For 8 point defects in crystals that contain oxygen I ran r2SCAN calculations in the unnamed plane-wave code. The table gives the resulting change in volume per atom, distance to the site's neighbours and gap between filled and empty levels.

| crystal | crystal structure | defect | change in volume (%) | mean distance to neighbours (Å) | gap between filled and empty levels (eV) |
|---|---|---|---|---|---|
| InO | I4/mmm | 5.56% Pb | 2.14 | 2.2847 | 0.000 |
| ZrO2 | I4_1/amd | 5% F | 0.76 | 2.2500 | 0.000 |
| MgZn4O5 | R3m | 8.33% Ga | 0.78 | 1.8814 | 0.000 |
| ScTaO4 | P2/c | C-doped, cell of 24 atoms | 2.12 | 2.1878 | 1.401 |
| LiNbO2 | P6_3/mmc | 2.78% Se | 2.46 | 2.3871 | 1.789 |
| Ta2O5 | Cmmm | N-doped, +1.5% biaxial strain in the (001) plane, cell of 28 atoms | 0.14 | 1.9938 | 1.921 |
| GaInO3 | P6_3/mmc | 25% Al | -1.36 | 1.8906 | 2.259 |
| MgSiO3 | Pnma | Se-doped, cell of 40 atoms | 6.40 | 2.2801 | 4.603 |

The distance to the site's neighbours and the change in volume per atom tend to rise together in this table. N-doped Ta2O5 and MgZn4O5 with 8.33% Ga go against this. N-doped Ta2O5 has the larger distance to the site's neighbours (1.9938 Å against 1.8814 Å), yet its change in volume per atom is smaller: 0.14 % against 0.78 %. The distance to the site's neighbours ranges from 1.8814 Å for MgZn4O5 with 8.33% Ga to 2.3871 Å for LiNbO2 with 2.78% Se. The distance to the site's neighbours hardly differs between InO with 5.56% Pb (2.2847 Å) and Se-doped MgSiO3 (2.2801 Å). The change in volume per atom does: 2.14 % against 6.40 %.